# Crystals that contain zinc: calculated volume per atom and density

Listed below are the volume per atom and density of 13 crystals that contain zinc, as calculated using PBE and the VASP code.

```
crystal	structure	volume per atom (Å³)	density (g/cm³)
ZnCuH3	cubic perovskite	8.76	5.00
ZnS3	Pm	27.16	2.47
ZnBe3Se4	Amm2	18.90	4.48
ZnTl	WC type	24.48	9.15
ZnH4O3	P-6m2	7.33	3.33
Zn2N	P3m1	14.52	5.52
Zn2SnO3	P-3	13.88	5.93
RbZn	P4/mmm	42.57	2.94
Zn2Tl	P6/mmm	22.43	8.27
ZnAl2O4	spinel	9.75	4.46
ZnCd4S	P-6m2	23.74	6.38
ScZnF2	P4/mmm	14.10	4.37
ZnBe3Se4	P3m1	18.92	4.48
```

The density and the volume per atom appear to be unrelated in this table. The density of a crystal is the mean atomic mass divided by the volume per atom. With the mass in u and the volume in Å³, multiplication by 1.6605 gives the density in g/cm³. Of all entries, ZnTl shows the highest density, 9.15 g/cm³, and ZnS3 the lowest, 2.47 g/cm³.